Crystals of three elements: formation energy and mean nearest-neighbour distance

The table lists formation energy and mean nearest-neighbour distance for 9 crystals of three elements, calculated with PBE in ABINIT.

```
crystal   structure  formation energy (eV/atom)  mean nearest-neighbour distance (Å)
SrAl2In2       Imm2                      -0.217                               2.9047
BaLiP         P-6m2                      -0.921                               2.8346
TiZnAg2     Heusler                      -0.008                               2.7824
TiZnPt2     Heusler                      -0.737                               2.7104
HfSnS4         R-3m                      -0.643                               2.6653
AlCuAg         P3m1                      -0.024                               2.6341
ScAlN2         R-3m                      -1.503                               2.1269
MgV2O6        Fm-3m                      -2.084                               1.9354
Si3SnO8        Immm                      -2.205                               1.8115
```

The mean nearest-neighbour distance ranges from 1.8115 Å for Si3SnO8 to 2.9047 Å for SrAl2In2. Formation energy and mean nearest-neighbour distance tend to move together here. Crystals with a higher formation energy mostly show a larger mean nearest-neighbour distance. Compared with BaLiP, AlCuAg has a higher formation energy (-0.024 eV/atom against -0.921 eV/atom) but a smaller mean nearest-neighbour distance (2.6341 Å against 2.8346 Å), contrary to the tendency. A second exception is TiZnAg2 against SrAl2In2: the formation energy of TiZnAg2 is higher (-0.008 eV/atom against -0.217 eV/atom), yet its mean nearest-neighbour distance is smaller (2.7824 Å against 2.9047 Å).